We calculated the change in volume per atom, substitution energy and distance to the site's neighbours of 9 point defects in crystals that contain iridium with HSE06, using the unnamed plane-wave code, and collected the results in the table below.

| crystal | crystal structure | defect | change in volume (%) | substitution energy (eV) | mean distance to neighbours (Å) |
|---|---|---|---|---|---|
| Ba2IrO4 | I4/mmm | F-doped, cell of 35 atoms | 0.970 | −2.1 | 2.2243 |
| Ir3W | P6_3/mmc | Ag-doped, cell of 24 atoms | 0.773 | 2.6 | 2.7601 |
| NbIr | P4/mmm | Hf-doped, cell of 32 atoms | 0.685 | −0.6 | 2.8610 |
| Ti3In3Ir2 | P-62m | Nb-doped, cell of 24 atoms | 0.401 | 1.0 | 2.9156 |
| VIr3 | Cu3Au type | Pt-doped, cell of 32 atoms | 0.216 | 0.2 | 2.7004 |
| CuIrGeS4 | Imma | Al-doped, cell of 28 atoms | −0.107 | −1.2 | 2.3935 |
| IrGe4 | P3_121 | As-doped, cell of 30 atoms | −0.134 | −0.2 | 2.5493 |
| Ir | fcc | Cr-doped, cell of 27 atoms | −0.744 | −0.1 | 2.6465 |
| IrO2 | P4_2/mnm | Be-doped, cell of 24 atoms | −3.206 | −1.7 | 1.8913 |

By distance to the site's neighbours, Nb-doped Ti3In3Ir2 comes out on top with 2.9156 Å and Be-doped IrO2 at the bottom with 1.8913 Å. The distance to the site's neighbours mostly goes up with the substitution energy. Pt-doped VIr3 and Hf-doped NbIr are an exception. Pt-doped VIr3 has a higher substitution energy than Hf-doped NbIr (0.2 eV and −0.6 eV), but a smaller distance to the site's neighbours (2.7004 Å and 2.8610 Å).